## Crystals that contain bromine: calculated band gap, volume per atom and density

Using PBE+D3(BJ) in VASP 6.6.1, we computed the band gap, volume per atom and density of 13 crystals that contain bromine. The table summarizes what came out. The mean atomic mass is listed for reference only. It is taken from the formula and was not calculated.

```
crystal          structure  band gap (eV)  volume per atom (Å³)  mean atomic mass (u)  density (g/cm³)
VBiBr2N2              Amm2            0.0                 17.38                 74.62              7.1
Ta2PBrN2                Pc            0.0                 18.44                 83.47              7.5
WAsBr               P6_3mc            0.5                 19.77                112.89              9.5
As2PBr                P3m1            0.0                 21.27                 65.18              5.1
CuBr           zinc blende            0.5                 22.29                 71.72              5.3
Zn6P3BrCl2            P31m            0.0                 22.58                 53.00              3.9
LiInBr4               Cmmm            1.5                 27.44                 73.56              4.5
BiSeBr                Pnma            1.5                 29.20                122.62              7.0
Rb3KSe2Br6Cl6          R3m            2.0                 30.14                 63.64              3.5
LaBr3               P6_3/m            3.1                 30.58                 94.66              5.1
Rb2Na2Br2O          I4/mmm            1.0                 31.43                 56.10              3.0
YTaBr7Cl                P1            1.5                 32.09                 86.46              4.5
Zr2I3Br3                Pm            0.0                 33.84                100.36              4.9
```

In most rows, a larger volume per atom is paired with a lower density. Treat this as a tendency, not a rule. When LaBr3 and Zn6P3BrCl2 are compared, the tendency is reversed: LaBr3 has the larger volume per atom, 30.58 Å³ against 22.58 Å³, yet its density is higher, 5.1 g/cm³ against 3.9 g/cm³. Density equals mean atomic mass divided by volume per atom. For LaBr3 the volume per atom is larger than for Zn6P3BrCl2, but the mean atomic mass is 94.66 u against 53.00 u. The heavier atoms are enough to make LaBr3 the denser crystal. Splitting the table by whether the crystals contain chlorine gives a mean density of 4.0 g/cm³ for those 3 crystals and 5.9 g/cm³ for the rest. Of the crystals listed, WAsBr has the highest density (9.5 g/cm³) and Rb2Na2Br2O has the lowest density (3.0 g/cm³). Calculations of this kind do not tell us whether all of these crystals can be made, and some of them exist only on paper.